**A table of elastic constant C13 and density for crystals that contain lead**

Each row is one of 9 crystals that contain lead, and the columns give its elastic constant C13 and density as calculated with PET-OMAD-S using UPET.

| crystal | structure | C13 (GPa) | density (g/cm³) |
|---|---|---|---|
| GePb5C4 | R3m | 54.07 | 9.37 |
| Hf2W2PbS6 | P4/mmm | 55.01 | 8.90 |
| SnPb2Te2S | P-3m1 | 39.63 | 7.58 |
| Ag2PbAsP | P4mm | 41.67 | 7.49 |
| BaPb2As2 | P-3m1 | 21.95 | 7.36 |
| Sn2Pb5Se2S5 | R3m | 44.79 | 7.29 |
| Y6GaPbC2 | P4/mmm | 26.41 | 6.14 |
| CdPbSe2 | P3m1 | 30.68 | 6.04 |
| CdPbTe2 | P3m1 | 22.61 | 6.01 |

There is a clear tendency in the table. Crystals whose elastic constant C13 is higher usually have a density that is higher. Not every pair follows this. For CdPbSe2 and BaPb2As2 the elastic constant C13 is 30.68 GPa and 21.95 GPa, and the density is 6.04 g/cm³ and 7.36 g/cm³, so CdPbSe2 has the higher elastic constant C13 but the lower density. Sn2Pb5Se2S5 and SnPb2Te2S also break the trend. Of the two, Sn2Pb5Se2S5 has the higher elastic constant C13, 44.79 GPa compared with 39.63 GPa, yet its density, 7.29 g/cm³, is lower than that of SnPb2Te2S, 7.58 g/cm³. Among these crystals, CdPbTe2 has the lowest density (6.01 g/cm³) and GePb5C4 the highest (9.37 g/cm³).

Whether all of these crystals can be made is beyond what such calculations show, and some are only known on paper.